# Calculated shear modulus, bulk modulus and density of states near the Fermi level of crystals of space group Imm2

This table holds shear modulus, bulk modulus and density of states near the Fermi level for 7 crystals of space group Imm2. The calculations used PBEsol as implemented in VASP 6.6.1. Unlike the other columns, the mean atomic mass follows directly from the formula.

```
crystal     shear modulus (GPa)  mean atomic mass (u)  bulk modulus (GPa)  DOS within 0.2 eV of the Fermi level (states/eV per atom)
TaVN2                    252.61                    65                 356                                                       0.10
TaNbAsP                  110.15                    95                 196                                                       0.15
TiMoP2                   110.89                    51                 192                                                       0.21
Hf4NbC3N2                199.08                    87                 277                                                       0.26
GaSb2AsP2                 27.03                    75                  59                                                       0.29
AlNiCu                    51.98                    50                 165                                                       0.46
GaIn2Sb2As                24.48                   103                  49                                                       0.48
```

In density of states near the Fermi level, TaVN2 sits at the bottom with 0.10 states/eV per atom. GaIn2Sb2As sits at the top with 0.48 states/eV per atom. In most cases, the crystal with the higher bulk modulus has the lower density of states near the Fermi level. Compare Hf4NbC3N2 and TaNbAsP. Hf4NbC3N2 has a higher bulk modulus (277 GPa, against 196 GPa for TaNbAsP), but a higher density of states near the Fermi level (0.26 states/eV per atom, against 0.15 states/eV per atom).